Results for crystals of space group I-4: effective electron mass, effective hole mass and band gap

The effective electron mass, effective hole mass and band gap in this table rest on calculations with TASK in GPAW and cover 10 crystals of space group I-4. The calculations use crystal structures relaxed beforehand with another method, r2SCAN. Whether all of these crystals can be made does not follow from such calculations. Some exist only on paper.

\begin{tabular}{lrrr}
\hline
crystal & electron mass (mₑ) & hole mass (mₑ) & band gap (eV) \\
\hline
Ca2SiGeN4 & 1.709 & 1.28 & 5.28 \\
InAsS4 & 1.011 & 1.03 & 2.73 \\
CaMgSi2P4 & 0.842 & 0.57 & 2.19 \\
GaCuSiSe4 & 0.346 & 0.58 & 2.37 \\
AlAgSiSe4 & 0.289 & 0.98 & 3.18 \\
GaAgSiSe4 & 0.279 & 1.61 & 2.88 \\
Cd2SiGeN4 & 0.239 & 1.07 & 2.24 \\
GaAuSiSe4 & 0.212 & 1.43 & 2.07 \\
CdCuAgSnSe4 & 0.073 & 0.21 & 0.37 \\
ZnCdSn2As4 & 0.039 & 0.09 & 0.56 \\
\hline
\end{tabular}

The table shows a tendency for the effective electron mass to be larger when the band gap is larger. Against the trend, the effective electron mass of GaAgSiSe4 is smaller than that of CaMgSi2P4, 0.279 mₑ against 0.842 mₑ, although its band gap is larger, 2.88 eV against 2.19 eV.

No crystal here exceeds Ca2SiGeN4 in band gap (5.28 eV), and none falls below CdCuAgSnSe4 (0.37 eV). The band gap neither rises nor falls all the way along GaCuSiSe4 2.37 eV, GaAgSiSe4 2.88 eV, GaAuSiSe4 2.07 eV, where a single element descends its group.